## Calculated bulk modulus, band gap and volume per atom of crystals that contain nitrogen

The entries of the following table give the bulk modulus, band gap and volume per atom of 8 crystals that contain nitrogen, as computed with PBEsol in Quantum ESPRESSO 7.5.

```
crystal    structure  bulk modulus (GPa)  band gap (eV)  volume per atom (Å³)
ScAl2GaN4      P-42m               180.8            3.0                  11.6
Ga2AsN         P-4m2               106.5            0.0                  16.4
YSc3N          Pm-3m                81.6            0.0                  19.2
HfN         wurtzite               198.6            0.0                  14.4
Y2Sc3N5         Immm               190.8            0.0                  12.4
Y3InN4          Cmmm               169.0            0.8                  13.9
ZrHfN2O         I4mm               162.1            1.7                  17.3
Ta2VN3           R32               358.8            0.0                   9.9
```

The two ends of the range in bulk modulus are marked by Ta2VN3, with 358.8 GPa, and by YSc3N, with 81.6 GPa. Sorting the crystals by volume per atom reveals a general tendency for the bulk modulus to be lower where the volume per atom is larger. Comparing HfN with ScAl2GaN4 shows a departure from the tendency: HfN has the larger volume per atom (14.4 Å³ versus 11.6 Å³) but the higher bulk modulus (198.6 GPa versus 180.8 GPa).